## Calculated mean nearest-neighbour distance, longitudinal speed of sound and effective hole mass of crystals that contain phosphorus

I run PBEsol+D3(BJ) calculations in SIESTA for 7 crystals that contain phosphorus, and the table shows the resulting mean nearest-neighbour distance, longitudinal speed of sound and effective hole mass.

| crystal | structure | mean nearest-neighbour distance (Å) | longitudinal speed of sound (km/s) | hole mass (mₑ) |
|---|---|---|---|---|
| In3BP4 | P-43m | 2.226 | 5.4 | 0.5 |
| Al5As2P3 | I-4m2 | 2.390 | 6.9 | 0.3 |
| Al3As2P | Imm2 | 2.392 | 6.3 | 0.3 |
| AlIn5P6 | P3m1 | 2.488 | 5.1 | 0.2 |
| Ga2AsP | P-4m2 | 2.384 | 5.4 | 0.2 |
| InP | zinc blende | 2.538 | 4.8 | 0.1 |
| GaInAsP | Pmm2 | 2.444 | 4.9 | 0.1 |

On the whole, the longitudinal speed of sound rises with the effective hole mass: where the effective hole mass is larger, the longitudinal speed of sound tends to be higher too. Compare In3BP4 with Al5As2P3. The effective hole mass is 0.5 mₑ for In3BP4 and 0.3 mₑ for Al5As2P3. The longitudinal speed of sound is 5.4 km/s and 6.9 km/s. So In3BP4 has the larger effective hole mass and yet the lower longitudinal speed of sound. Of all the crystals here, Al5As2P3 comes out with the highest longitudinal speed of sound (6.9 km/s), while InP has the lowest (4.8 km/s).